## Computed formation energy, mean nearest-neighbour distance and density of selected crystals that contain molybdenum

Calculations with PBE in SIESTA 5.4.2 were carried out for 12 crystals that contain molybdenum, and the resulting formation energy, mean nearest-neighbour distance and density are collected below.

```
crystal            formation energy (eV/atom)  mean nearest-neighbour distance (Å)  density (g/cm³)
Cu2RuMo (P4/mmm)                       0.3087                                 2.58             10.0
AgMo (Cmme)                            0.2558                                 2.70             10.0
MoSi2C3 (Imm2)                         0.2357                                 1.93              4.5
PdRuMo2 (P4/mmm)                       0.2309                                 2.61             10.6
Mn3PdIrMo3 (Pm)                        0.0423                                 2.56             11.3
TaNbMnMo3 (R3m)                        0.0373                                 2.73             10.4
NbW2Mo2 (Fmmm)                        −0.0401                                 2.74             13.2
VMo2N3 (P-3m1)                        −0.8405                                 2.13              8.1
ScMoN3 (P4mm)                         −0.9184                                 1.94              4.5
Hf3Mo3CN5 (P2/m)                      −1.0402                                 2.16             11.2
ZrMoN2 (P6_3/mmc)                     −1.1033                                 2.21              8.0
Ba2CaMoO6 (Fm-3m)                     −2.8979                                 2.19              5.6
```

At the ends of the range of the mean nearest-neighbour distance stand NbW2Mo2 (2.74 Å) and MoSi2C3 (1.93 Å). The density and the mean nearest-neighbour distance tend to rise together, with a higher density usually accompanied by a larger mean nearest-neighbour distance. The tendency does not hold for Hf3Mo3CN5 compared with Cu2RuMo. With density values of 11.2 g/cm³ and 10.0 g/cm³, their mean nearest-neighbour distances are 2.16 Å and 2.58 Å, so the mean nearest-neighbour distance of Hf3Mo3CN5 is smaller.